Computed bulk modulus and volume per atom for crystals that contain manganese

For 8 crystals that contain manganese, we calculated the bulk modulus and volume per atom. The calculations used MACE-MPA-0 and were carried out in MACE 0.3.16. The mean atomic mass needs no simulation. Each formula determines it.

```
crystal      structure  bulk modulus (GPa)  mean atomic mass (u)  volume per atom (Å³)
MnMoB2          I4_1md               240.3                 43.13                 9.389
MnCoNi5Os         Pmm2               206.2                 74.70                11.712
Mn2Ni5Pt          Cmmm               191.7                 74.80                12.158
MnFe2Pd3          Pmmm               156.4                 80.98                14.384
MnPdPtRu          Pmmm               198.9                114.38                14.682
MnCd2Re5Ge4       Cmmm               135.5                125.11                18.035
MnAgPtPb         F-43m                95.7                141.27                18.565
MnPt5             Cmmm               233.2                171.72                15.348
```

At the top of the bulk modulus scale sits MnMoB2, with 240.3 GPa. At the bottom sits MnAgPtPb, with 95.7 GPa. The bulk modulus and the volume per atom mostly pull in opposite directions. A higher bulk modulus usually comes with a smaller volume per atom. Compare MnPt5 with Mn2Ni5Pt. The bulk modulus is 233.2 GPa for MnPt5 and 191.7 GPa for Mn2Ni5Pt. The volume per atom is 15.348 Å³ for MnPt5 and 12.158 Å³ for Mn2Ni5Pt. So MnPt5 has the higher bulk modulus but the larger volume per atom.